## Volume per atom and Young's modulus for a set of crystals that contain cobalt

This section reports volume per atom and Young's modulus of 15 crystals that contain cobalt, computed with MACE-MPA-0 in MACE 0.3.16.

| crystal | structure | volume per atom (Å³) | Young's modulus (GPa) |
|---|---|---|---|
| CrCoCuPb | F-43m | 15.3 | 55 |
| Sc2CoPb | P4/mmm | 19.8 | 81 |
| Al2Ga2CoAu | R-3m | 17.2 | 89 |
| SrCo2AsP | P4/mmm | 17.5 | 95 |
| Co3NiTe4 | P2/m | 18.0 | 116 |
| Co2NiRu2Si10 | Cm | 13.8 | 132 |
| CoPdPt2Si2Ge2 | I4mm | 14.5 | 135 |
| CoCuSi2 | Pmc2_1 | 12.3 | 150 |
| MnCoAs | P-62m | 13.2 | 154 |
| Zn4CoO5 | Immm | 10.2 | 161 |
| MgCo2O4 | spinel | 10.0 | 163 |
| Fe3Co3Ni2Pd | P31m | 11.9 | 174 |
| Co2PdPtSi3Ge | Pm | 13.7 | 190 |
| Co2NiCu3Ir2 | P1 | 12.4 | 208 |
| CoNi2RuSi4 | Pm | 12.5 | 217 |

Crystals with a higher Young's modulus tend to have a smaller volume per atom, though not in every case. A counterexample is Co2PdPtSi3Ge against CoCuSi2: its Young's modulus is higher (190 GPa against 150 GPa), but its volume per atom of 13.7 Å³ is larger than the 12.3 Å³ of CoCuSi2. Sc2CoPb has the largest volume per atom in this set (19.8 Å³). The smallest value is that of MgCo2O4 (10.0 Å³).